## Films that contain arsenic and their calculated band gap and mean nearest-neighbour distance

Using Quantum ESPRESSO at the PBE level, the band gap and mean nearest-neighbour distance were computed for 9 films that contain arsenic, and the table below reports them.

```
crystal          crystal structure    film  band gap (eV)  mean nearest-neighbour distance (Å)
In5As2P3(11-20)                R3m   4.3 Å           1.69                               2.5476
Ga2AsP(11-20)                 P3m1   7.9 Å           1.56                               2.3779
CaCdAsCl(11-20)              P-6m2   9.3 Å           1.52                               2.6481
Cd2AsCl(11-20)                P3m1   6.8 Å           1.04                               2.5936
B4AsPN2(11-20)                 R3m   5.9 Å           0.85                               1.5953
MgCuAs(001)                 P4/nmm  12.6 Å           0.00                               2.6338
BaYAs(100)                  I4/mmm   4.5 Å           0.00                               3.0276
YAs(001)                 rock salt  11.7 Å           0.00                               2.8714
RbRuMoAs2(100)               I-4m2   3.9 Å           0.00                               2.6809
```

Looking at the mean nearest-neighbour distance column, BaYAs(100) stands at the top with 3.0276 Å, whereas B4AsPN2(11-20), at 1.5953 Å, has the smallest mean nearest-neighbour distance of the table. As a broad tendency, the crystals with a larger mean nearest-neighbour distance are the ones with a smaller band gap, though not in every case. The comparison between In5As2P3(11-20) and B4AsPN2(11-20) departs from this pattern, since In5As2P3(11-20) has the larger mean nearest-neighbour distance, 2.5476 Å against 1.5953 Å, while its band gap is larger, 1.69 eV against 0.85 eV. The comparison of Cd2AsCl(11-20) with MgCuAs(001) shows that nearly equal mean nearest-neighbour distance (2.5936 Å against 2.6338 Å) can come with a clearly different band gap (1.04 eV against 0.00 eV).